## Results for crystals of space group P4/mmm: density of states near the Fermi level, degree of spin polarisation near the Fermi level and net spin moment per atom

In the table below are the density of states near the Fermi level, degree of spin polarisation near the Fermi level and net spin moment per atom of 9 crystals of space group P4/mmm. These values were not taken from elsewhere but calculated by us with r2SCAN in the unnamed code. The mean atomic mass in the table is not a result of the calculations but follows directly from the formula.

```
crystal    DOS within 0.2 eV of the Fermi level (states/eV per atom)  mean atomic mass (u)  degree of spin polarisation (%)  net moment per atom (μB)
Ta2CoRu                                                        0.587                 130.5                               35                      0.56
ZrRuN2                                                         0.559                  55.1                               49                      0.11
Fe5Co4Pt                                                       0.463                  71.0                               44                      2.30
TiCo6AgC2                                                      0.451                  53.3                               18                      0.59
Fe5Co4Pd                                                       0.420                  62.1                               39                      2.29
Ba2NbRuO6                                                      0.200                  56.5                               78                      0.12
Ba2NbFeO6                                                      0.141                  51.9                               52                      0.48
Ca2TiRuO6                                                      0.127                  32.5                               91                      0.20
TaFePb2O6                                                      0.083                  74.7                               51                      0.49
```

Looking across the table, the density of states near the Fermi level and the degree of spin polarisation near the Fermi level mostly move in opposite directions, so that a higher density of states near the Fermi level usually comes with a lower degree of spin polarisation near the Fermi level. Against this trend, ZrRuN2 combines a higher density of states near the Fermi level than TiCo6AgC2 (0.559 states/eV per atom versus 0.451 states/eV per atom) with a degree of spin polarisation near the Fermi level that is higher (49 % versus 18 %). If we group together the 4 crystals that contain oxygen, their mean degree of spin polarisation near the Fermi level comes to 68 %, while the other crystals average 37 %.